For 13 crystals of two elements, the mean nearest-neighbour distance, formation energy and density given below were calculated at the MACE-MPA-0 level using MACE 0.3.16.

```
crystal  structure  mean nearest-neighbour distance (Å)  formation energy (eV/atom)  density (g/cm³)
MgAl4       I4/mmm                               2.8600                       0.013              2.5
Na3Sb        Fm-3m                               3.2429                      -0.414              3.0
Si2Ge3         R3m                               2.4065                       0.019              4.1
AlGa     CsCl type                               2.8433                       0.067              4.5
Al2Ni       I4/mmm                               2.5393                      -0.381              4.7
Sn3P2        Pn-3m                               2.8431                       0.276              4.9
AlCo          Imma                               2.4600                      -0.266              5.9
TiNi        P4/nmm                               2.4986                      -0.330              6.5
Mn3B4         Immm                               1.8971                      -0.488              6.5
PdO2      fluorite                               2.1729                      -0.184              7.3
In3Ag       P4/mmm                               3.1112                       0.000              7.7
GeBi4       I4/mmm                               3.2404                       0.158             10.1
Ta3Se4        C2/m                               2.6195                      -0.652             10.2
```

Among the crystals listed, Ta3Se4 has the highest density (10.2 g/cm³) and MgAl4 the lowest (2.5 g/cm³). For these crystals, formation energy and density vary largely independently of one another. The 4 crystals that contain aluminium have a mean density of 4.4 g/cm³, compared with 6.7 g/cm³ for the rest.